In this round I calculated Fermi velocity and density of states near the Fermi level for 13 crystals of two elements using FLEUR with LDA, and I list the values here. Before these calculations, the structures had been relaxed with r2SCAN.

\begin{tabular}{lrr}
\hline
crystal & mean Fermi velocity (×10⁵ m/s) & DOS within 0.2 eV of the Fermi level (states/eV per atom) \\
\hline
InAu (P4/mmm) & 12.903 & 0.28 \\
Ag3Sb (Pmm2) & 9.266 & 0.29 \\
IrSi2 (fluorite) & 7.939 & 0.35 \\
YGa3 (Cu3Au type) & 7.691 & 0.41 \\
WMo2 (CdI2 type) & 7.412 & 0.58 \\
BeTe (NiAs type) & 5.339 & 0.16 \\
TaS (I4\_1md) & 5.103 & 0.50 \\
AuPd (R-3m) & 4.714 & 0.72 \\
TiMo (Cmmm) & 4.503 & 1.18 \\
AlNi2 (I4/mmm) & 3.848 & 0.63 \\
NiRu (P4/mmm) & 3.668 & 1.39 \\
Hf2C (CdI2 type) & 3.212 & 0.68 \\
Ni3Si (Cu3Au type) & 1.494 & 0.55 \\
\hline
\end{tabular}

Broadly, a crystal with a higher density of states near the Fermi level has a lower Fermi velocity in these results. The trend fails for AuPd and Ni3Si. AuPd leads in density of states near the Fermi level, 0.72 states/eV per atom to 0.55 states/eV per atom, and yet its Fermi velocity of 4.714 ×10⁵ m/s is higher than the 1.494 ×10⁵ m/s of Ni3Si.